Below are volume per atom, density, formation energy and minimum optical phonon frequency of 17 crystals of space group F-43m. The values come from PET-MAD-S 1.6 calculations run in UPET 0.3.1.

\begin{tabular}{lrrrr}
\hline
crystal & volume per atom (Å³) & density (g/cm³) & formation energy (eV/atom) & min. optical phonon at Γ (cm⁻¹) \\
\hline
AgAu2Sn & 19.2 & 13.42 & 0.0656 & 71.04 \\
Cu2AuSn & 15.9 & 11.56 & 0.1077 & 77.56 \\
LuYAgOs & 20.7 & 11.28 & -0.3072 & 92.96 \\
TiCu4Ir & 12.5 & 10.98 & -0.2144 & 99.31 \\
Ag2HgSi & 18.6 & 9.93 & 0.4240 & -95.09 \\
LiAlPtSn & 16.1 & 8.98 & -0.5523 & 111.14 \\
LiMgPtSn & 16.6 & 8.61 & -0.7147 & 118.19 \\
BaLaAg4 & 24.2 & 8.10 & -0.1535 & 71.00 \\
KLaCd4 & 26.6 & 6.54 & -0.1769 & 65.97 \\
Mg2TlCd & 23.5 & 6.45 & 0.0605 & 72.08 \\
Mg2ZnTl & 21.4 & 6.17 & 0.1112 & 70.79 \\
In5AuS8 & 22.8 & 5.35 & -0.7016 & 37.80 \\
Al5AgTe8 & 28.3 & 5.29 & -0.4575 & 53.32 \\
Li2AlRh & 13.2 & 4.52 & -0.4896 & 230.17 \\
SrBIF4 & 17.5 & 4.08 & -3.0358 & 11.71 \\
InBH4S & 9.9 & 3.87 & 0.1507 & 129.83 \\
CsRbYTlCl6 & 36.4 & 3.31 & -2.2292 & -63.19 \\
\hline
\end{tabular}

Crystals with a higher minimum optical phonon frequency mostly have a smaller volume per atom. BaLaAg4 and Ag2HgSi break the pattern. Minimum optical phonon frequency: 71.00 cm⁻¹ for BaLaAg4, -95.09 cm⁻¹ for Ag2HgSi. Volume per atom: 24.2 Å³ for BaLaAg4, 18.6 Å³ for Ag2HgSi, so the volume per atom of BaLaAg4 is larger. The 3 crystals that contain lithium have a mean minimum optical phonon frequency of 153.17 cm⁻¹. The others average 49.65 cm⁻¹. Read a negative number in the phonon table as an imaginary frequency. A mode of this kind shows that the structure is not stable in this arrangement.